**Table of band gaps for crystals of four elements**

For 7 crystals of four elements I computed the band gaps with GLLB-SC. The calculations were carried out in GPAW, and the table summarizes the results. I took the crystal structures from earlier relaxations performed with HSE06. I obtained the mean atomic mass from the chemical formula alone, not from the calculations.

| crystal | structure | mean atomic mass (u) | band gap (eV) |
|---|---|---|---|
| NaGa2AgTe4 | I-4 | 98 | 1.50 |
| MgPb2SeS2 | P-3m1 | 97 | 1.03 |
| Zn2GaCuTe4 | I-42m | 97 | 1.34 |
| Mg2ZnCdTe4 | Cm | 92 | 2.45 |
| CdHg2C3N6 | C2/m | 53 | 2.10 |
| Ba2ZrTiO6 | P4mm | 51 | 4.78 |
| Ba2ZrTiO6 | Fm-3m | 51 | 4.73 |

As a rule, though not without exception, a crystal with a larger band gap has a lower mean atomic mass here. I find a departure from this tendency in NaGa2AgTe4 and MgPb2SeS2. The band gap is 1.50 eV for NaGa2AgTe4 and 1.03 eV for MgPb2SeS2, so it is larger for NaGa2AgTe4, yet the mean atomic mass of NaGa2AgTe4, 98 u, is higher than the 97 u of MgPb2SeS2. The calculated band gap is smallest for MgPb2SeS2, with 1.03 eV, and largest for Ba2ZrTiO6 (P4mm), with 4.78 eV.

These calculations leave open whether each crystal can be made. Some of the structures exist only on paper.